Below, 14 crystals that contain nitrogen are listed together with their shear modulus, elastic constant C44, Poisson's ratio and longitudinal speed of sound. All values were computed in UPET with PET-OMat-S.

```
crystal           shear modulus (GPa)  C44 (GPa)  Poisson's ratio  longitudinal speed of sound (km/s)
HgSnN2 (P3m1)                      34       30.0             0.34                               4.099
CoSnN2 (P3m1)                      31       13.3             0.38                               4.869
Ga3AsPN (P3m1)                     42       41.3             0.28                               5.277
HfN (rock salt)                   135      103.2             0.27                               5.628
Hf3Si3N8 (R3)                      79       85.7             0.29                               6.013
GaCo3N (Pm-3m)                     84       68.5             0.30                               6.038
GaIn2N3 (I4/mmm)                   96      128.6             0.26                               6.154
Ti3CdN (Pm-3m)                     69       66.2             0.30                               6.268
ZrHf2CN2 (I4mm)                   155      132.6             0.24                               6.337
GeSn5N8 (R-3m)                     99       85.2             0.24                               6.449
Ta2NbN3 (P-6)                     175      188.4             0.26                               6.710
TiNb3N4 (R-3m)                     98      154.8             0.34                               7.378
MoN (NiAs type)                   134      133.4             0.32                               7.445
ZrNbN2 (P-3m1)                    123      118.3             0.29                               7.451
```

Shear modulus and elastic constant C44 are positively correlated in this set: crystals whose shear modulus is higher mostly have a higher elastic constant C44. One exception concerns HfN and TiNb3N4. The shear modulus is higher for HfN (135 GPa) than for TiNb3N4 (98 GPa), whereas the elastic constant C44 is lower for HfN (103.2 GPa) than for TiNb3N4 (154.8 GPa). No crystal in the table exceeds the shear modulus of Ta2NbN3 (175 GPa), and none falls below that of CoSnN2 (31 GPa). Among the entries, 3 crystals contain tin. Their mean shear modulus is 55 GPa, against 108 GPa for the rest of the table.